# Shear modulus, density and transverse speed of sound of crystals that contain platinum

For 6 crystals that contain platinum, the shear modulus, density and transverse speed of sound listed here come from calculations with rev-vdW-DF2, carried out in CP2K 2026.2.

| crystal | structure | shear modulus (GPa) | density (g/cm³) | transverse speed of sound (km/s) |
|---|---|---|---|---|
| AgPt3 | Cu3Au type | 69.82 | 18.21 | 2.0 |
| AgPt | P4/mmm | 44.58 | 15.32 | 1.7 |
| ScPt | CsCl type | 44.77 | 11.27 | 2.0 |
| PtAs2 | Pa-3 | 83.86 | 10.25 | 2.9 |
| PtGe2 | Pnnm | 48.67 | 10.19 | 2.2 |
| Li2PtO2 | Immm | 45.62 | 7.44 | 2.5 |

Broadly speaking, a higher density goes hand in hand with a lower transverse speed of sound in this table. The comparison between AgPt3 and AgPt breaks the pattern. The density is 18.21 g/cm³ for AgPt3 and 15.32 g/cm³ for AgPt, but the transverse speed of sound of AgPt3, 2.0 km/s, is higher than the 1.7 km/s found for AgPt. With a density of 10.25 g/cm³ for PtAs2 and 10.19 g/cm³ for PtGe2, the two crystals are nearly matched, but their transverse speed of sound is not, at 2.9 km/s and 2.2 km/s.